### Computed band gap and effective hole mass for a set of crystals of three elements

We calculated the band gap and effective hole mass of 9 crystals of three elements with mBJ, using VASP 6.6.1, and the results are collected in the following table. All structures used here were relaxed beforehand with r2SCAN. Only the mean atomic mass is taken directly from the formula rather than from the calculations.

```
crystal             band gap (eV)  mean atomic mass (u)  hole mass (mₑ)
Y2Ge2O7 (C2/c)              6.237                  39.6            3.14
MgCr2O4 (I4_1/amd)          3.476                  27.5            2.52
WSnO5 (C2)                  3.374                  54.6            4.34
SiSn3O8 (C2)                2.936                  42.7            2.67
Ga2CdS4 (spinel)            2.742                  54.3            0.83
Al6GaP7 (Cm)                2.419                  32.0            0.40
Al4As3P (I-42m)             2.115                  45.5            0.34
ZnSiAs2 (I-42d)             1.774                  60.8            0.24
ScCu3Se3 (R-3)              1.190                  67.5            0.44
```

The band gap ranges from 1.190 eV for ScCu3Se3 to 6.237 eV for Y2Ge2O7. For most of the crystals, a larger band gap goes together with a larger effective hole mass. One departure from the trend involves Al4As3P and ScCu3Se3: Al4As3P has the larger band gap of the two (2.115 eV versus 1.190 eV) but the smaller effective hole mass (0.34 mₑ versus 0.44 mₑ). Those 4 crystals that contain oxygen show a mean band gap of 4.006 eV, whereas the others show 2.048 eV.